**Table of maximum zone-centre phonon frequency without LO shift and lattice parameter c: crystals of the NiAs type**

The table lists maximum zone-centre phonon frequency without LO shift and lattice parameter c for 15 crystals of the NiAs type, calculated with PBEsol in VASP 6.6.1.

<table>
<tr><th>crystal</th><th>max. phonon at Γ, no LO shift (cm⁻¹)</th><th>c (Å)</th></tr>
<tr><td>CdS</td><td>264.05</td><td>6.37</td></tr>
<tr><td>CaTe</td><td>251.27</td><td>7.56</td></tr>
<tr><td>PbSe</td><td>145.84</td><td>7.48</td></tr>
<tr><td>BP</td><td>397.54</td><td>5.07</td></tr>
<tr><td>PtSb</td><td>188.38</td><td>5.46</td></tr>
<tr><td>RhBi</td><td>203.82</td><td>5.63</td></tr>
<tr><td>CdAu</td><td>175.30</td><td>5.40</td></tr>
<tr><td>LiB</td><td>1407.31</td><td>3.11</td></tr>
<tr><td>VAs</td><td>308.64</td><td>6.54</td></tr>
<tr><td>CoPt</td><td>253.70</td><td>8.43</td></tr>
<tr><td>NbCu</td><td>337.88</td><td>4.66</td></tr>
<tr><td>ZnAu</td><td>186.64</td><td>5.38</td></tr>
<tr><td>CoSi</td><td>356.69</td><td>4.97</td></tr>
<tr><td>CrN</td><td>674.90</td><td>5.10</td></tr>
<tr><td>BN</td><td>1118.24</td><td>4.00</td></tr>
</table>

The maximum zone-centre phonon frequency without LO shift is mostly lower where the lattice parameter c is larger. Against this tendency, the lattice parameter c of VAs exceeds that of ZnAu (6.54 Å against 5.38 Å), while its maximum zone-centre phonon frequency without LO shift is higher: 308.64 cm⁻¹ against 186.64 cm⁻¹.

CoPt likewise runs against the trend. Its lattice parameter c of 8.43 Å is larger than the 5.40 Å of CdAu, while its maximum zone-centre phonon frequency without LO shift of 253.70 cm⁻¹ is higher than the 175.30 cm⁻¹ of CdAu. The highest maximum zone-centre phonon frequency without LO shift belongs to LiB (1407.31 cm⁻¹), the lowest to PbSe (145.84 cm⁻¹).